For 7 crystals of four elements, the volume per atom, elastic constant C44 and formation energy were calculated with PBE. The calculations were run in VASP 6.6.1, and the results are collected in the table.

| crystal | volume per atom (Å³) | C44 (GPa) | formation energy (eV/atom) |
|---|---|---|---|
| CsTlBrCl (P4mm) | 43.20 | 2 | -1.465 |
| Rb2CaZnBr6 (Fm-3m) | 33.60 | 10 | -1.629 |
| GaInCdSe4 (I-4) | 28.39 | 22 | -0.601 |
| Ba2YbSbO6 (Fm-3m) | 15.07 | 80 | -2.714 |
| ScInCdO4 (R3m) | 14.24 | 28 | -2.065 |
| SrTi2PbO6 (P4mm) | 12.85 | 49 | -2.741 |
| Zr2HfCN2 (I4mm) | 12.29 | 153 | -1.527 |

For Zr2HfCN2, an elastic constant C44 of 153 GPa is calculated, which is the highest in the table. The lowest elastic constant C44 is that of CsTlBrCl, 2 GPa. When the crystals are compared by elastic constant C44, those with the higher values are mostly found to have a smaller volume per atom. This does not hold for every pair. Ba2YbSbO6 has a higher elastic constant C44 than ScInCdO4 (80 GPa against 28 GPa), but a larger volume per atom (15.07 Å³ against 14.24 Å³).